The table lists the density, volume per atom and effective electron mass of 16 crystals of space group P2_1/c, calculated with r2SCAN in VASP 6.6.1.

| crystal | density (g/cm³) | volume per atom (Å³) | electron mass (mₑ) |
|---|---|---|---|
| IrAs2 | 10.71 | 17.673 | 1.17 |
| MgAs4 | 4.60 | 23.402 | 0.32 |
| K2TeCl6 | 2.59 | 29.798 | 1.08 |
| CuBO2 | 3.96 | 11.153 | 1.19 |
| LiBO2 | 2.26 | 9.145 | 0.63 |
| RbAuCl4 | 3.87 | 30.375 | 1.11 |
| IrP2 | 9.20 | 15.285 | 0.81 |
| Na3LuF6 | 4.36 | 13.631 | 0.56 |
| K6Si2O7 | 2.62 | 16.988 | 0.49 |
| HfGeO4 | 8.06 | 10.815 | 0.45 |
| CaMg2WO6 | 5.30 | 11.535 | 1.06 |
| SrBiO3 | 7.35 | 15.560 | 0.37 |
| NaBO2 | 2.15 | 12.680 | 0.59 |
| CrF2 | 3.84 | 12.956 | 2.52 |
| ZnSnN2 | 6.22 | 14.166 | 0.07 |
| GeSnO4 | 6.62 | 10.678 | 0.23 |

The effective electron mass is largest for CrF2, at 2.52 mₑ, and smallest for ZnSnN2, at 0.07 mₑ. Knowing the effective electron mass of a crystal in this table tells little about its density. IrAs2 and CuBO2 have nearly the same effective electron mass, 1.17 mₑ and 1.19 mₑ, but clearly different densities: 10.71 g/cm³ and 3.96 g/cm³.